Volume per atom and density of crystals that contain magnesium

We calculated the volume per atom and density of 14 crystals that contain magnesium with rigid-ion Morse, using LAMMPS 22 Jul 2025, and the results are collected in the following table. The values of the mean atomic mass derive from the formula of each crystal, not from the calculations.

```json
[
  {"crystal": "Mg3ZnO4 (Pmm2)", "volume per atom (Å³)": 11.2, "mean atomic mass (u)": 25.29, "density (g/cm³)": 3.8},
  {"crystal": "MgZn2O3 (C222)", "volume per atom (Å³)": 11.8, "mean atomic mass (u)": 33.84, "density (g/cm³)": 4.8},
  {"crystal": "MgZn5O6 (C222)", "volume per atom (Å³)": 11.7, "mean atomic mass (u)": 37.27, "density (g/cm³)": 5.3},
  {"crystal": "Mg4ZnO5 (C2/m)", "volume per atom (Å³)": 9.4, "mean atomic mass (u)": 24.26, "density (g/cm³)": 4.3},
  {"crystal": "MgZn4O5 (I-4)", "volume per atom (Å³)": 11.7, "mean atomic mass (u)": 36.58, "density (g/cm³)": 5.2},
  {"crystal": "MgZrO3 (Cm)", "volume per atom (Å³)": 12.2, "mean atomic mass (u)": 32.71, "density (g/cm³)": 4.5},
  {"crystal": "MgZnO2 (I4_1/amd)", "volume per atom (Å³)": 9.3, "mean atomic mass (u)": 30.42, "density (g/cm³)": 5.4},
  {"crystal": "Ba3MgO4 (Pm-3m)", "volume per atom (Å³)": 18.9, "mean atomic mass (u)": 62.54, "density (g/cm³)": 5.5},
  {"crystal": "Mg2ZrO4 (spinel)", "volume per atom (Å³)": 12.2, "mean atomic mass (u)": 29.12, "density (g/cm³)": 4.0},
  {"crystal": "MgZn3O4 (Cc)", "volume per atom (Å³)": 11.7, "mean atomic mass (u)": 35.56, "density (g/cm³)": 5.0},
  {"crystal": "MgSc2GeO6 (P2_1/c)", "volume per atom (Å³)": 10.4, "mean atomic mass (u)": 28.28, "density (g/cm³)": 4.5},
  {"crystal": "Mg2ZnO3 (P-6m2)", "volume per atom (Å³)": 11.1, "mean atomic mass (u)": 27.00, "density (g/cm³)": 4.0},
  {"crystal": "MgZn2O3 (Cc)", "volume per atom (Å³)": 11.8, "mean atomic mass (u)": 33.84, "density (g/cm³)": 4.8},
  {"crystal": "Mg2ZnO3 (C2/m)", "volume per atom (Å³)": 9.4, "mean atomic mass (u)": 27.00, "density (g/cm³)": 4.8}
]
```

The mean atomic mass tends to be higher where the density is higher, although the trend is not strict. An exception is MgZnO2: its density (5.4 g/cm³) is higher than that of MgZn3O4 (5.0 g/cm³), yet its mean atomic mass (30.42 u) is lower than that of MgZn3O4 (35.56 u). Each atom of MgZn3O4 occupies more volume than in MgZnO2 (11.7 Å³ against 9.3 Å³). This is the whole reason why MgZn3O4 is the less dense of the two despite its heavier atoms, since density is the mean atomic mass divided by the volume per atom. The density is highest for Ba3MgO4 (5.5 g/cm³) and lowest for Mg3ZnO4 (3.8 g/cm³).